For 11 films that contain oxygen, the table gives the surface energy and electron affinity as PBEsol calculations in GPAW 26.7.0 yield them.

```
crystal	crystal structure	film	surface energy (J/m²)	electron affinity (eV)
Ca4P2O(100)	I4/mmm	8.9 Å	0.87	2.08
ZrHfO4(010)	Pmmn	7.1 Å	1.16	2.37
LuNbO4(001)	P2/c	5.2 Å	0.96	3.37
ZrTiO4(001)	P2/c	7.6 Å	1.11	3.72
NaVO3(001)	C2/c	11.1 Å	0.44	3.90
WPbO4(001)	I4_1/a	8.9 Å	0.33	4.06
TiO2(001)	rutile	5.9 Å	1.12	4.13
InCuO2(11-20)	P6_3/mmc	5.0 Å	0.99	4.35
ZnCdO2(11-20)	P3m1	8.4 Å	0.76	5.05
SiCO4(110)	C222_1	13.3 Å	0.23	5.62
GeO2(110)	rutile	9.4 Å	1.16	6.44
```

At the top of the range in electron affinity stands GeO2(110) with 6.44 eV. At the bottom stands Ca4P2O(100) with 2.08 eV. We find no clear connection between the surface energy and the electron affinity among these crystals.